**Table of band gap and refractive index for crystals of three elements**

We calculated the band gap and refractive index of 12 crystals of three elements with EV93, using VASP, and the results are given below. All structures had first been relaxed with r2SCAN. The mean atomic mass was not a calculated result but followed from the formula.

```
crystal   structure  mean atomic mass (u)  band gap (eV)  long-wavelength refractive index
Ca4Cl5F3         Pm                    33            5.4                               1.7
MgAl2O4         R3m                    20            5.1                               1.7
Sr3Ta2O8       R-3m                    58            5.0                               1.8
LiLaO2     P6_3/mmc                    44            3.8                               1.8
MgGa2O4         R3m                    33            3.0                               1.9
Zn2SeS           Cm                    60            2.4                               2.4
AlAgS2         P3m1                    50            2.2                               2.6
W3SeO12         R-3                    51            2.1                               2.7
ZnSnO3          R3c                    46            1.7                               2.1
AlAgO2         P3m1                    42            1.5                               2.3
WSe3O12         R-3                    38            1.3                               2.6
Tl2TeS4        I4/m                    95            1.2                               2.9
```

A larger band gap tended to go with a lower refractive index. This did not hold for AlAgS2 and AlAgO2. AlAgS2 had a larger band gap (2.2 eV, against 1.5 eV for AlAgO2), and yet its refractive index was higher: 2.6 against 2.3. The mean refractive index was 2.6 for the 3 crystals that contain sulfur, against 2.1 for the rest.